The change in volume per atom, distance to the site's neighbours and gap between filled and empty levels given here for 12 tantalum-doped crystals that contain oxygen are results of r2SCAN calculations carried out with the unnamed code.

```
crystal    crystal structure                      defect  change in volume (%)  mean distance to neighbours (Å)  gap between filled and empty levels (eV)
Mg3Nb6O11              P-3m1  Ta-doped, cell of 40 atoms                -0.015                           2.1131                                     0.446
InGaZnO4                 R3m  Ta-doped, cell of 28 atoms                 1.594                           2.0326                                     0.000
BiFeO3                   R3c  Ta-doped, cell of 40 atoms                -0.509                           2.0296                                     0.000
SrZrO3                  Pnma  Ta-doped, cell of 40 atoms                -0.726                           2.0180                                     0.000
ZnSnO3                   R-3  Ta-doped, cell of 40 atoms                 0.931                           2.0086                                     0.000
NbVO5                     Cm  Ta-doped, cell of 28 atoms                -0.393                           1.9961                                     2.079
CaTiO3                  Pnma  Ta-doped, cell of 40 atoms                 1.339                           1.9746                                     0.000
Bi2SeO2               I4/mmm  Ta-doped, cell of 25 atoms                 4.882                           1.9379                                     1.284
LaNbO4                I4_1/a  Ta-doped, cell of 48 atoms                 0.003                           1.8687                                     4.678
YVO4                  I4_1/a  Ta-doped, cell of 24 atoms                 1.597                           1.8622                                     3.230
LaVO4                 P2_1/c  Ta-doped, cell of 24 atoms                 1.758                           1.8589                                     3.858
ScVO4               I4_1/amd  Ta-doped, cell of 36 atoms                 1.893                           1.8310                                     3.140
```

The 4 crystals that contain vanadium have a mean gap between filled and empty levels of 3.077 eV, the others one of 0.801 eV. The gap between filled and empty levels mostly decreases as the distance to the site's neighbours increases. An exception is Ta-doped Mg3Nb6O11: its distance to the site's neighbours is larger than that of Ta-doped SrZrO3 (2.1131 Å against 2.0180 Å), yet its gap between filled and empty levels is larger (0.446 eV against 0.000 eV). Ta-doped LaNbO4 and Ta-doped ScVO4 also run counter to the tendency, since for Ta-doped LaNbO4 a larger distance to the site's neighbours (1.8687 Å vs. 1.8310 Å for Ta-doped ScVO4) is accompanied by a larger gap between filled and empty levels (4.678 eV vs. 3.140 eV for Ta-doped ScVO4).